Computed outward shift of the neighbours and maximum shift of a host atom of point defects in crystals that contain gold

Calculations with r2SCAN, run in the unnamed plane-wave code, gave the outward shift of the neighbours and maximum shift of a host atom of 10 point defects in crystals that contain gold, which are listed in the table.

| crystal | crystal structure | defect | mean outward shift of neighbours (Å) | max. shift of a host atom (Å) |
|---|---|---|---|---|
| K2AuBr4 | P4/mmm | K vacancy, cell of 27 atoms | 0.065 | 0.159 |
| CaAu5 | F-43m | Ca vacancy, cell of 23 atoms | -0.032 | 0.361 |
| Cd8Au5 | I-43m | Cd vacancy (11-fold site), cell of 25 atoms | -0.148 | 0.512 |
| Zr2Al3Au | R-3m | Al-on-Au antisite, cell of 48 atoms | 0.026 | 0.033 |
| AuPtSn8 | C222 | Pt-on-Sn antisite (site 2 of 2), cell of 30 atoms | -0.102 | 0.933 |
| In4Au | I4/mmm | In vacancy (12-fold site), cell of 24 atoms | -0.095 | 0.212 |
| AgAu3 | R-3m | Au vacancy (site 1 of 4), cell of 31 atoms | -0.031 | 0.076 |
| ThAl2Au2 | P4/nmm | Au vacancy (4-fold site), cell of 29 atoms | -0.142 | 0.144 |
| CuAu5Sn6 | P-3m1 | Au vacancy (site 3 of 3), cell of 35 atoms | -0.116 | 0.150 |
| CaAu2Ge2 | I4/mmm | Ca-on-Au antisite, cell of 25 atoms | 0.232 | 0.234 |

In this set, the maximum shift of a host atom was largest for the Pt-on-Sn antisite in AuPtSn8, with 0.933 Å, and smallest for the Al-on-Au antisite in Zr2Al3Au, with 0.033 Å. No clear connection between the maximum shift of a host atom and the outward shift of the neighbours was found in this set.